# Table of density and volume per atom for crystals of space group P-3m1 that contain silver

This table gives the density and volume per atom for 11 crystals of space group P-3m1 that contain silver. The values come from calculations with PET-OMat-S, done in UPET. The mean atomic mass is not a result of the calculations. It follows from the formula.

\begin{tabular}{lrrr}
\hline
crystal & density (g/cm³) & volume per atom (Å³) & mean atomic mass (u) \\
\hline
NaAgB2C2 & 4.9 & 9.87 & 29.42 \\
Cu4AgS4 & 5.3 & 17.18 & 54.48 \\
LiAg & 5.3 & 17.89 & 57.41 \\
CaLi2Ag3 & 5.2 & 20.16 & 62.93 \\
Ga3Ag2 & 7.3 & 19.40 & 84.98 \\
SrAg2Se2 & 6.1 & 25.32 & 92.26 \\
NiAgSn2 & 8.2 & 20.45 & 101.00 \\
Cd4CuAg7 & 9.0 & 19.44 & 105.69 \\
InAg3 & 9.4 & 19.44 & 109.61 \\
In3Ag2Au3Pd4 & 12.3 & 17.77 & 131.40 \\
AgPtSn2 & 9.9 & 22.66 & 135.09 \\
\hline
\end{tabular}

Most crystals with a higher mean atomic mass also have a higher density. The rule is not strict. CaLi2Ag3 and Cu4AgS4 go against this tendency. The mean atomic mass of CaLi2Ag3 is higher, 62.93 u against 54.48 u. Yet its density is lower, 5.2 g/cm³ against 5.3 g/cm³.